Crystals of space group P3m1 that contain sulfur: lattice parameter a and formation energy

The table lists lattice parameter a and formation energy for 14 crystals of space group P3m1 that contain sulfur. All values were calculated with LDA in CP2K.

| crystal | a (Å) | formation energy (eV/atom) |
|---|---|---|
| GaTlS2 | 3.7157 | -0.45 |
| MgZn2CdS4 | 3.8817 | -0.96 |
| ZrSnSe2S2 | 3.6794 | -0.99 |
| ZnHg3Se2S2 | 4.0922 | -0.33 |
| Ga3InSe2S2 | 3.6997 | -0.61 |
| BiSbS2 | 4.0180 | -0.28 |
| ZrSnTe2S2 | 3.7843 | -0.78 |
| Al2CuGeS5 | 3.4698 | -0.79 |
| Zn5CdS6 | 3.7910 | -0.88 |
| GeSeS | 3.4703 | -0.24 |
| Ga4Te2SeS | 3.8605 | -0.44 |
| Al6In2Te2Se3S3 | 3.7985 | -0.61 |
| Sn4TeSe3S4 | 3.7399 | -0.35 |
| MgZn3S4 | 3.8021 | -1.05 |

At 4.0922 Å, the lattice parameter a of ZnHg3Se2S2 is the largest in the table. The smallest is that of Al2CuGeS5, at 3.4698 Å. No clear relation between the formation energy and the lattice parameter a is seen in this table.